# Lattice parameter a and Fermi velocity across crystals with the Heusler structure

This page collects the calculated lattice parameter a and Fermi velocity of 12 crystals with the Heusler structure, obtained with r2SCAN in VASP. Unlike the other columns, the mean atomic mass is taken from the formula.

```
crystal  mean atomic mass (u)  a (Å)  mean Fermi velocity (×10⁵ m/s)
ZnNi2Cu                 61.58   5.64                           6.453
LiAlAg2                 62.42   6.28                          12.741
MnInCo2                 71.91   6.01                           2.998
AlCuPd2                 75.84   6.01                           7.674
InNi2Ag                 85.02   6.12                           5.510
Ni2AgSn                 85.99   6.12                           6.576
AlCu2Pt                 87.29   5.94                          10.760
NiPd2Sn                 97.56   6.23                           6.187
Cu2AuSn                110.69   6.31                          11.817
LuRu2Sn                123.95   6.51                           2.851
MnPt2Sb                141.71   6.48                           6.409
AuPd2Bi                154.70   6.63                           8.557
```

Where the mean atomic mass is higher, the lattice parameter a is usually larger too. One exception is AlCu2Pt compared with LiAlAg2: a higher mean atomic mass (87.29 u against 62.42 u), but a smaller lattice parameter a (5.94 Å against 6.28 Å).